We calculated the density and mean nearest-neighbour distance of 8 crystals that contain germanium with PBE, using GPAW 26.7.0, and collect the results in the table below. The mean atomic mass is determined by the composition and is therefore not an outcome of the calculations.

| crystal | mean atomic mass (u) | density (g/cm³) | mean nearest-neighbour distance (Å) |
|---|---|---|---|
| HfNiGe5 (P4/mmm) | 86 | 8.03 | 2.6011 |
| LaCo2Ge2 (I4/mmm) | 80 | 7.72 | 2.5305 |
| CoNiGe4 (P4/mmm) | 68 | 7.32 | 2.4617 |
| GeSnTe4 (Cmmm) | 117 | 5.73 | 2.8661 |
| Ba3SiGe2Sn3 (R32) | 105 | 5.35 | 3.0357 |
| SiGeN2 (I-42d) | 32 | 4.32 | 1.9177 |
| BeGeP2 (R3m) | 36 | 3.34 | 2.2210 |
| Si3Ge (R3) | 39 | 3.07 | 2.3797 |

For the majority of entries, a crystal whose mean nearest-neighbour distance is larger than that of another also has a higher mean atomic mass. For Ba3SiGe2Sn3 and GeSnTe4 the trend is reversed: Ba3SiGe2Sn3 has the larger mean nearest-neighbour distance of the two (3.0357 Å against 2.8661 Å), while its mean atomic mass is lower (105 u against 117 u). Among the crystals considered, Ba3SiGe2Sn3 has the largest mean nearest-neighbour distance (3.0357 Å), whereas SiGeN2 has the smallest mean nearest-neighbour distance (1.9177 Å).